Fermi velocity, density and density of states near the Fermi level calculated for crystals of two elements

We report here the Fermi velocity, density and density of states near the Fermi level of 13 crystals of two elements, as calculated at the rSCAN level in GPAW. It should be borne in mind that the mean atomic mass is determined by the formula and not by the calculations.

| crystal | mean Fermi velocity (×10⁵ m/s) | mean atomic mass (u) | density (g/cm³) | DOS within 0.2 eV of the Fermi level (states/eV per atom) |
|---|---|---|---|---|
| CuO (zinc blende) | 2.87 | 39.8 | 5.9 | 1.13 |
| LaMg (CsCl type) | 3.46 | 81.6 | 4.3 | 1.02 |
| ZrHf (WC type) | 3.87 | 134.9 | 9.8 | 0.76 |
| HfS (NiAs type) | 5.16 | 105.3 | 10.3 | 0.29 |
| LaAg (CsCl type) | 5.19 | 123.4 | 7.4 | 0.88 |
| MoP (WC type) | 6.28 | 63.5 | 7.3 | 0.38 |
| AlW (WC type) | 6.64 | 105.4 | 11.4 | 0.56 |
| IrSn2 (fluorite) | 8.18 | 143.2 | 11.1 | 0.40 |
| PdBi (NiAs type) | 8.98 | 157.7 | 11.5 | 0.43 |
| LuS (rock salt) | 9.60 | 103.5 | 8.9 | 0.41 |
| ZrOs (CsCl type) | 9.63 | 140.7 | 13.4 | 0.18 |
| Al2Au (antifluorite) | 11.34 | 83.6 | 7.6 | 0.29 |
| SiGe (NiAs type) | 11.59 | 50.4 | 4.7 | 0.34 |

In general, the density tends to be higher where the mean atomic mass is higher. LaMg and CuO depart from this pattern: with 81.6 u against 39.8 u, LaMg has the higher mean atomic mass, yet its density of 4.3 g/cm³ is lower than the 5.9 g/cm³ found for CuO.

Since density is the mean atomic mass divided by the volume per atom, the larger volume per atom of LaMg (31.564 Å³, compared with 11.199 Å³ for CuO) accounts for its lower density, even though its atoms are heavier. ZrHf and AlW likewise run against the trend, since ZrHf has the higher mean atomic mass (134.9 u against 105.4 u) but a lower density (9.8 g/cm³ against 11.4 g/cm³). The volume per atom of ZrHf, 22.850 Å³, exceeds that of AlW, 15.417 Å³, by enough to outweigh its heavier atoms, so ZrHf is the less dense crystal. ZrOs shows the highest density (13.4 g/cm³) and LaMg the lowest (4.3 g/cm³).